### Results for fluorine-doped crystals that contain oxygen: substitution energy and distance to the site's neighbours

We calculated the substitution energy and distance to the site's neighbours of 16 fluorine-doped crystals that contain oxygen with SevenNet-0, using SevenNet 0.13.0. The results are collected in the table.

```
crystal     crystal structure                                                                defect  substitution energy (eV)  mean distance to neighbours (Å)
LaO                 rock salt                                             F-doped, cell of 32 atoms                       0.7                           2.6373
CdO                 rock salt                                             F-doped, cell of 32 atoms                      -0.8                           2.4902
MgZn6CdO8                  Cm                                             F-doped, cell of 32 atoms                      -0.2                           2.2777
ZrO2                   Pca2_1                                             F-doped, cell of 24 atoms                       0.1                           2.2758
Ba2HfTiO6                Amm2                                             F-doped, cell of 40 atoms                      -0.6                           2.2691
Mg3ZnO4                  Pmm2                                             F-doped, cell of 32 atoms                       0.3                           2.2216
MgZn5O6                  P31m                                             F-doped, cell of 36 atoms                       0.1                           2.2109
Hf3Ti3N4O6               Amm2                                             F-doped, cell of 48 atoms                      -0.2                           2.2082
LiAlO2                   R-3m  F-doped, −0.75% biaxial strain in the (0001) plane, cell of 28 atoms                       2.7                           2.1538
Zn2Al3GaO8               R-3m                                             F-doped, cell of 28 atoms                       1.1                           2.1494
RuO2                 P4_2/mnm                                             F-doped, cell of 24 atoms                      -0.7                           2.1288
RhO2                 P4_2/mnm                                             F-doped, cell of 24 atoms                      -1.0                           2.1236
SrCuO2                 P4/mmm                                             F-doped, cell of 32 atoms                      -1.5                           2.1006
SiO2                 P4_2/mnm                                             F-doped, cell of 24 atoms                       1.5                           1.9686
LiO                  P6_3/mmc                                             F-doped, cell of 32 atoms                      -2.4                           1.9634
AlHO2                    Pa-3                                             F-doped, cell of 32 atoms                       0.2                           1.4036
```

Of the crystals in the table, F-doped LiAlO2 has the highest substitution energy (2.7 eV) and F-doped LiO the lowest (-2.4 eV). Knowing the substitution energy of a crystal in this table tells little about its distance to the site's neighbours. Averaged over the 3 crystals that contain aluminium, the substitution energy is 1.3 eV. The remaining crystals give a mean of -0.4 eV.

The defects are neutral, and their energies are for atoms exchanged with the pure elements.